## Calculated lattice parameter a, net spin moment per atom and formation energy of crystals of space group Im-3

The table gives calculated values for 8 crystals of space group Im-3. It shows the lattice parameter a, net spin moment per atom and formation energy. We used PBE in VASP 6.6.1 for all of them.

\begin{tabular}{lrrr}
\hline
crystal & a (Å) & net moment per atom (μB) & formation energy (eV/atom) \\
\hline
LaFe4P12 & 7.82 & 0.00 & -0.644 \\
LaFe4As12 & 8.36 & 0.03 & -0.406 \\
La12Ni6Pb & 10.26 & 0.00 & -0.315 \\
YMn4As12 & 8.47 & 0.29 & -0.277 \\
Y12InCo6 & 9.69 & 0.00 & -0.252 \\
LaFe4Sb12 & 9.18 & 0.06 & -0.226 \\
NaFe4As12 & 8.36 & 0.17 & -0.216 \\
LaMn4Bi12 & 9.99 & 0.72 & 0.050 \\
\hline
\end{tabular}

In most cases, a larger net spin moment per atom goes with a higher formation energy. There may be exceptions. The trend does not hold for LaFe4As12 and Y12InCo6. LaFe4As12 has a net spin moment per atom of 0.03 μB and Y12InCo6 one of 0.00 μB. Still, the formation energy of LaFe4As12 is lower: -0.406 eV/atom against -0.252 eV/atom. We can follow one element down its group: LaFe4P12 -0.644 eV/atom, LaFe4As12 -0.406 eV/atom, LaFe4Sb12 -0.226 eV/atom. The formation energy grows from each crystal to the next.